Computed volume per atom and shortest interatomic distance of selected crystals that contain oxygen

Listed below are 7 crystals that contain oxygen together with their volume per atom and shortest interatomic distance. All values were obtained from PBE+D3(BJ) calculations performed in the unnamed code.

```
crystal	structure	volume per atom (Å³)	shortest distance (Å)
OsO2	CdI2 type	11.3	2.06
HfO2	CdI2 type	14.2	2.11
PbO2	CdI2 type	15.0	2.23
Ba2HfO4	I4/mmm	16.7	2.09
CeO2	CdI2 type	16.9	2.27
SnO	litharge	17.5	2.24
SnO	P4/nmm	17.5	2.24
```

In general, a larger volume per atom is accompanied by a larger shortest interatomic distance, with some exceptions. One case that departs from this is SnO (litharge), whose volume per atom of 17.5 Å³ exceeds the 16.9 Å³ of CeO2, while its shortest interatomic distance of 2.24 Å is smaller than the 2.27 Å of CeO2.